# Sheets that contain indium: calculated layer spacing, energy above the bulk and band gap

The table below summarises the layer spacing, energy above the bulk and band gap of 16 sheets that contain indium. All values were obtained from rev-vdW-DF2 calculations performed in VASP 6.6.1.

```
crystal           form  layer spacing (Å)  energy above the bulk (J/m²)  band gap (eV)
Zn2In2S5      2 layers             15.402                         0.780          0.000
VInGeC        2 layers              8.238                         0.511          0.000
ScInSe3       2 layers              9.775                         0.432          0.000
In2Te3        3 layers              9.491                         0.409          0.000
InI           2 layers              6.353                         0.356          1.751
In2IBr        2 layers              6.222                         0.341          1.466
In2Te5        2 layers              6.777                         0.324          0.864
In2BrCl       2 layers              6.135                         0.314          1.452
In3Se2S       2 layers              8.291                         0.270          0.986
In4Te2SeS     2 layers              8.553                         0.264          0.580
GaIn3Se4      2 layers              8.294                         0.262          0.905
GaIn2SeS3     2 layers             12.847                         0.262          0.000
Ga2InTeSe2    2 layers              8.352                         0.261          0.869
Ga3In3Te2Se4  2 layers              8.487                         0.254          0.873
GaIn3Se3S     2 layers              8.287                         0.253          0.960
Cr3InCl4O4    2 layers              7.918                         0.217          0.719
```

- Comparing VInGeC with GaIn3Se3S, the layer spacing is almost unchanged (8.238 Å and 8.287 Å), yet the band gap separates them clearly, with 0.000 eV and 0.960 eV.
- A larger layer spacing is, for the most part, accompanied by a smaller band gap.
- Ga3In3Te2Se4 and VInGeC run counter to this tendency. The layer spacing of Ga3In3Te2Se4 (8.487 Å) exceeds that of VInGeC (8.238 Å), whereas the band gap of Ga3In3Te2Se4 (0.873 eV) is larger than that of VInGeC (0.000 eV).
- Another deviation concerns In3Se2S and In2Te5. Although the layer spacing of In3Se2S is larger (8.291 Å versus 6.777 Å), its band gap is larger (0.986 eV versus 0.864 eV).